Below are density of states near the Fermi level and change in volume per atom for 17 point defects in crystals that contain tin. All numbers come from PBEsol calculations run in VASP.

\begin{tabular}{lrrrr}
\hline
crystal & crystal structure & defect & DOS within 0.4 eV of the Fermi level (states/eV per atom) & change in volume (\%) \\
\hline
Nb2SnC & P6\_3/mmc & Pb-doped, cell of 32 atoms & 0.5 & 0.52 \\
NaSn5 & P-42\_1m & 10\% Cd & 0.5 & -2.78 \\
AuSn & NiAs type & 12.5\% Pd & 0.4 & -3.18 \\
Cu3Au3Sn5Bi & P3m1 & 16.7\% Ag & 0.4 & -0.06 \\
GeSnSb2 & R3m & 6.25\% Se & 0.3 & -0.69 \\
PtSn2 & fluorite & Al-doped, cell of 24 atoms & 0.3 & -1.87 \\
SiSn & P3m1 & As-doped, cell of 24 atoms & 0.3 & -1.55 \\
Li4InAgSn2 & R-3m & Zn-doped, cell of 32 atoms & 0.3 & -0.03 \\
GeSn3C2 & P3m1 & 25\% N & 0.3 & 1.34 \\
Mg2CdSnSe4 & P4/mmm & 25\% Cl & 0.2 & 2.15 \\
ZnSnSeC & I2\_12\_12\_1 & 25\% As & 0.2 & -0.61 \\
SiGe5Sn4 & R3m & 6.67\% N & 0.2 & -3.31 \\
Si5Sn3 & P3m1 & 8.33\% Al & 0.2 & -1.27 \\
SiGe3Sn4 & P3m1 & 6.25\% In, +3\% biaxial strain in the (0001) plane & 0.2 & 0.32 \\
Mg2Sn & antifluorite & Bi-doped, cell of 24 atoms & 0.2 & 1.19 \\
Sn & diamond & As-doped, cell of 32 atoms & 0.1 & -0.47 \\
SiGeSn & Pmm2 & 25\% In & 0.1 & -0.40 \\
\hline
\end{tabular}

Plotted against each other, density of states near the Fermi level and change in volume per atom show no clear pattern for these crystals. Between SiGe5Sn4 with 6.67% N (-3.31 %) and Mg2CdSnSe4 with 25% Cl (2.15 %) lies the whole spread of change in volume per atom in this table.